Crystals of space group P4/mmm: maximum atomic spin moments

The values of maximum atomic spin moments in this table are calculated, not measured. They come from PBE runs in PySCF for 11 crystals of space group P4/mmm. Structures were relaxed beforehand with PBEsol. Unlike the other columns, the mean atomic mass follows directly from the formula.

```
crystal    mean atomic mass (u)  max. spin moment of an atom (μB)
LaNdS2                    86.82                             3.562
Eu2SeS                   103.74                             7.044
ScNi4N5                   34.98                             0.148
SrFeSiO2                  40.71                             2.633
Eu2TeS                   115.90                             7.043
FeNi                      57.27                             2.752
Eu4Te2SeS                121.76                             7.059
Sr2VSbO6                  44.39                             1.634
Eu2TeSe                  127.62                             7.029
SrFeCO2                   37.49                             2.303
Sr2VBiO6                  53.12                             0.959
```

Eu4Te2SeS has the largest maximum atomic spin moment in the table, at 7.059 μB. ScNi4N5 has the smallest, at 0.148 μB. Sorting by mean atomic mass roughly sorts by maximum atomic spin moment in the same direction. The match is not exact. Compare Eu2TeSe with Eu2SeS. The mean atomic mass of Eu2TeSe is higher, at 127.62 u versus 103.74 u. Its maximum atomic spin moment, at 7.029 μB versus 7.044 μB, is smaller all the same. The 4 crystals that contain europium have a mean maximum atomic spin moment of 7.044 μB. The others have a mean of 1.999 μB.